**Germanium-doped crystals and their calculated change in volume per atom and distance to the site's neighbours**

Let's start with the table. It holds the change in volume per atom and distance to the site's neighbours of 7 germanium-doped crystals, all computed with r2SCAN+rVV10 in the unnamed plane-wave code.

<table>
<tr><th>crystal</th><th>crystal structure</th><th>defect</th><th>change in volume (%)</th><th>mean distance to neighbours (Å)</th></tr>
<tr><td>As2Te3</td><td>C2/m</td><td>Ge-doped, cell of 30 atoms</td><td>-0.5</td><td>2.8769</td></tr>
<tr><td>SnS2</td><td>Fd-3m</td><td>Ge-doped, cell of 24 atoms</td><td>1.2</td><td>2.7869</td></tr>
<tr><td>SnSe2</td><td>CdI2 type</td><td>Ge-doped, cell of 27 atoms</td><td>-1.9</td><td>2.5688</td></tr>
<tr><td>GaAlAs2</td><td>Pmn2_1</td><td>Ge-doped, cell of 32 atoms</td><td>0.2</td><td>2.4280</td></tr>
<tr><td>Zn2AlCuS4</td><td>I-42m</td><td>Ge-doped, cell of 40 atoms</td><td>1.0</td><td>2.4108</td></tr>
<tr><td>SnO</td><td>P4/nmm</td><td>Ge-doped, cell of 32 atoms</td><td>-1.1</td><td>2.0685</td></tr>
<tr><td>Y2Si2O7</td><td>P2_1/m</td><td>Ge-doped, cell of 44 atoms</td><td>0.8</td><td>1.7431</td></tr>
</table>

In this table there is no clear connection between the distance to the site's neighbours and the change in volume per atom. The distance to the site's neighbours is largest for Ge-doped As2Te3 (2.8769 Å) and smallest for Ge-doped Y2Si2O7 (1.7431 Å).